### Computed ionisation energy, electron affinity and band gap for a set of sheets that contain sulfur

For 10 sheets that contain sulfur, the ionisation energy, electron affinity and band gap were calculated with rev-vdW-DF2, using VASP, and are listed below. The geometries had been relaxed with PBE+D3(BJ) before the present calculations.

```
crystal                    form  ionisation energy (eV)  electron affinity (eV)  band gap (eV)
Bi2S3                  2 layers                    6.22                    5.52           0.70
ZrS2                   3 layers                    6.52                    5.59           0.93
MoS2     turned 180°, S over Mo                    5.63                    4.45           1.19
Hf3TiS8                2 layers                    6.33                    5.80           0.53
Sb2S3              single layer                    6.02                    5.28           0.75
SnS2               single layer                    6.92                    5.41           1.51
WS2                    2 layers                    5.49                    4.15           1.35
GaS                    2 layers                    6.16                    4.11           2.06
WTeS                   2 layers                    4.86                    3.92           0.94
ZrSnS4             single layer                    6.68                    6.45           0.24
```

In the table, the band gap of GaS (2.06 eV) is the largest, and that of ZrSnS4 (0.24 eV) the smallest. In most cases, a larger electron affinity goes with a smaller band gap. SnS2 and WTeS depart from this tendency. The electron affinity of SnS2 is larger (5.41 eV against 3.92 eV), but its band gap is larger (1.51 eV against 0.94 eV).